Calculated band gap and density across crystals that contain tellurium

Calculations with HSE06 in VASP 6.6.1 supply the band gap and density of the 10 crystals that contain tellurium gathered in the following table.

```
crystal     structure  band gap (eV)  density (g/cm³)
Al3GaTe2S4         Cm            2.9            3.440
Sr2TeS           R-3m            2.4            4.314
KLiZnTe2        I-4m2            2.4            4.199
Zn2AlCuTe4       Aem2            1.8            5.356
LiIn3P2Te2      P-4m2            1.5            4.794
CdAg2SiTe4        I-4            1.5            5.668
SiTe2        P4_12_12            1.4            4.604
GaCuTe2         I-42d            1.3            5.837
Ga2Cu2Te3S         Pc            1.0            5.622
Sn2TeS3          R-3m            0.8            4.888
```

With 5.837 g/cm³, GaCuTe2 has the highest density in the table, and Al3GaTe2S4 has the lowest, at 3.440 g/cm³. A larger band gap is, for the most part, accompanied by a lower density. One exception is Zn2AlCuTe4: its band gap is larger than that of SiTe2 (1.8 eV against 1.4 eV), yet its density, 5.356 g/cm³, is higher than that of SiTe2, 4.604 g/cm³. In the comparison of CdAg2SiTe4 with Sn2TeS3, the tendency is also broken. Here CdAg2SiTe4 shows the larger band gap, 1.5 eV as opposed to 0.8 eV, but a density of 5.668 g/cm³ that is higher than the 4.888 g/cm³ of Sn2TeS3. The 3 crystals that contain copper have a mean density of 5.605 g/cm³, the others one of 4.558 g/cm³.